The table below lists the calculated mean nearest-neighbour distance and surface energy of 13 films with (110) faces that contain carbon, obtained with PET-OMAD-S in UPET.

| crystal | crystal structure | film | mean nearest-neighbour distance (Å) | surface energy (J/m²) |
|---|---|---|---|---|
| LaC2(110) | I4/mmm | 14.0 Å | 1.750 | 0.3 |
| NaC(110) | I4_1/acd | 7.1 Å | 1.892 | 0.5 |
| Nb2CN(110) | P4/mmm | 6.6 Å | 2.145 | 1.2 |
| TiVC2(110) | P4/mmm | 8.4 Å | 2.045 | 1.6 |
| TaVC2(110) | P4/mmm | 4.4 Å | 2.028 | 1.6 |
| TaNbC2(110) | P4/mmm | 4.5 Å | 2.115 | 1.7 |
| TiTaC(110) | Imma | 4.3 Å | 2.103 | 2.3 |
| Mo6C5(110) | C2/m | 4.4 Å | 2.013 | 2.4 |
| Hf6C5(110) | C2/m | 14.0 Å | 2.189 | 2.6 |
| Ta2CN(110) | Cmc2_1 | 4.1 Å | 2.077 | 2.7 |
| NbC(110) | rock salt | 6.3 Å | 2.109 | 3.2 |
| ZrC(110) | rock salt | 10.0 Å | 2.217 | 3.4 |
| TaC(110) | rock salt | 14.1 Å | 2.173 | 3.5 |

Mean nearest-neighbour distance and surface energy tend to move together here, a larger mean nearest-neighbour distance mostly coming with a higher surface energy. Compare Nb2CN(110) with Mo6C5(110). With 2.145 Å against 2.013 Å, Nb2CN(110) has the larger mean nearest-neighbour distance, and still its surface energy is lower: 1.2 J/m² against 2.4 J/m². Of all entries, ZrC(110) shows the largest mean nearest-neighbour distance (2.217 Å), while LaC2(110) shows the smallest (1.750 Å).